The table we put together listed the elastic constant C13 and mean nearest-neighbour distance of 8 crystals of space group R3m that contain selenium, all calculated with PBE in GPAW 26.7.0.

| crystal | C13 (GPa) | mean nearest-neighbour distance (Å) |
|---|---|---|
| Zn2TeSe | 28.1 | 2.5307 |
| MgHgTeSe | 25.6 | 2.6790 |
| GeSnTeSe | 20.2 | 2.8666 |
| Na2Li2SeS | 24.5 | 2.7082 |
| MgZnSeS | 33.8 | 2.4503 |
| ZnCdSeS | 34.0 | 2.4814 |
| Na2Li2TeSe | 18.4 | 2.8451 |
| GeSe | 21.7 | 2.6732 |

As a tendency rather than a strict rule, the crystals with the higher elastic constants C13 had the smaller mean nearest-neighbour distances. MgHgTeSe and GeSe were among the cases that broke the trend. With 25.6 GPa, MgHgTeSe had an elastic constant C13 that was higher than the 21.7 GPa of GeSe, and still its mean nearest-neighbour distance of 2.6790 Å was larger than the 2.6732 Å of GeSe. Looking down the mean nearest-neighbour distance column, GeSnTeSe came out on top with 2.8666 Å, while MgZnSeS was at the other end with 2.4503 Å. Whether each of these crystals can be made was not something these calculations could answer, and some of them exist only on paper.